### Comparing crystals of space group Cm by volume per atom, minimum direct gap and effective electron mass

For each of 12 crystals of space group Cm, the table gives the volume per atom, minimum direct gap and effective electron mass, computed with rev-vdW-DF2 using the VASP code.

```
crystal     volume per atom (Å³)  minimum direct gap (eV)  electron mass (mₑ)
Ga2InSe3                    26.5                     0.35               0.073
Sb4Te3S3                    28.4                     0.57               0.278
HgPbSe2                     28.9                     0.76               0.732
Ge3Pb5O8                    17.7                     0.79               0.620
MoTeN3F3                    22.1                     0.85               0.262
Mo4Te4Se3S                  22.7                     0.97               0.589
WMoTe2S2                    22.2                     1.13               0.555
B3PN2                        9.7                     1.69               0.414
Mg2GePbO4                   12.9                     1.93               0.479
ZnSnO2                      14.6                     2.09               0.635
Li7AgO4                      9.4                     2.13               0.644
NaLi7O4                      9.1                     4.33               0.655
```

On the whole, crystals with a larger volume per atom have a smaller minimum direct gap, though the rule is not strict. The comparison of HgPbSe2 with Ga2InSe3 goes against the trend. With 28.9 Å³ to 26.5 Å³, HgPbSe2 has the larger volume per atom, but with 0.76 eV to 0.35 eV, its minimum direct gap is the larger of the two. The minimum direct gap spans the range from 0.35 eV for Ga2InSe3 to 4.33 eV for NaLi7O4.